Results for crystals that contain tantalum: density, formation energy and volume per atom

Calculations with PBEsol in VASP 6.6.1 give the density, formation energy and volume per atom of 10 crystals that contain tantalum. The table collects the results. The mean atomic mass depends only on the formula. It is therefore not an outcome of the calculations.

| crystal | structure | density (g/cm³) | formation energy (eV/atom) | volume per atom (Å³) | mean atomic mass (u) |
|---|---|---|---|---|---|
| BaTaSbO6 | F-43m | 7.100 | −2.452 | 13.9 | 60 |
| Ta2V2Si4As3P | I4mm | 7.833 | −0.559 | 14.7 | 69 |
| HfTaW2O8 | P-1 | 10.226 | −2.465 | 11.6 | 71 |
| TaNbN2 | Pc | 11.764 | −1.341 | 10.7 | 75 |
| ZrTa3C4 | Pm-3m | 12.491 | −0.743 | 11.3 | 85 |
| Ta2WN3 | R32 | 15.563 | −1.017 | 10.5 | 98 |
| Ta6C5 | C2/m | 14.628 | −0.705 | 11.8 | 104 |
| Ta8Nb2C5 | C2/m | 13.717 | −0.636 | 13.7 | 113 |
| TaWMo | I4mm | 15.813 | −0.148 | 16.1 | 154 |
| TaRe | P4/nmm | 19.071 | −0.150 | 16.0 | 184 |

Among these crystals, the volume per atom of TaWMo is largest, namely 16.1 Å³. That of Ta2WN3 is smallest, namely 10.5 Å³. Crystals with a higher formation energy tend to have a larger volume per atom as well. The rule is not strict. Not every pair follows this. ZrTa3C4 has a formation energy of −0.743 eV/atom, and BaTaSbO6 one of −2.452 eV/atom. The volume per atom of ZrTa3C4 is smaller, however, at 11.3 Å³ compared with 13.9 Å³.